**Computed change in volume per atom and distance to the site's neighbours of point defects in crystals that contain copper**

This page collects the change in volume per atom and distance to the site's neighbours of 19 point defects in crystals that contain copper, as calculated with LDA in the unnamed code.

```
crystal,crystal structure,defect,change in volume (%),mean distance to neighbours (Å)
Al2Cu,I4/mcm,25% Ti,6.1,2.63
Cu3Ag3Sn2,Pmm2,"Pd-doped, −0.75% biaxial strain in the (100) plane, cell of 32 atoms",-0.4,2.77
LiNiCu2,P4/mmm,"Ga-doped, cell of 32 atoms",0.8,2.48
NiCu2,fluorite,"Pt-doped, cell of 24 atoms",2.5,2.43
GaCuTeSe,I2_12_12_1,"Sb-doped, cell of 32 atoms",1.2,2.52
Sr2Cu3Cl2O4,I4/mmm,"Se-doped, cell of 33 atoms",-1.3,2.92
Zn3CuO4,C2/m,8.33% Fe,-0.5,1.98
Al4CuPt,R-3m,"Ge-doped, cell of 24 atoms",0.1,2.49
GaCuGe2O6,R3,"Sb-doped, cell of 40 atoms",3.6,2.10
Al6CuIrMo,I4mm,"Au-doped, cell of 36 atoms",1.3,2.58
Cu2SeO,C2,"P-doped, cell of 32 atoms",-1.2,2.24
Al2CoCu,Cmmm,"Li-doped, cell of 36 atoms",0.1,2.43
CoNiCu2,P4mm,"Au-doped, −3.6% biaxial strain in the (001) plane, cell of 36 atoms",1.3,2.52
TiAlCu2,Heusler,"Hf-doped, cell of 32 atoms",1.2,2.62
Cu2SnS3,Cc,8.33% Zn,1.3,2.31
Al4Cu15,P4/mmm,25% Zn,-0.4,2.53
Ba2CuHgO4,P4/mmm,"Au-doped, cell of 32 atoms",2.9,2.00
ZnCu2GeSe4,I-4,25% Mn,2.4,2.39
NiCu2Au,P2/m,25% Li,-3.2,2.54
```

The change in volume per atom is largest for Al2Cu with 25% Ti and smallest for NiCu2Au with 25% Li, at 6.1 % and −3.2 % respectively. Set against each other, the distance to the site's neighbours and the change in volume per atom of these crystals show no clear connection. The distance to the site's neighbours of Au-doped CoNiCu2 and of NiCu2Au with 25% Li is nearly identical, at 2.52 Å and 2.54 Å, yet the change in volume per atom is 1.3 % for Au-doped CoNiCu2 and −3.2 % for NiCu2Au with 25% Li.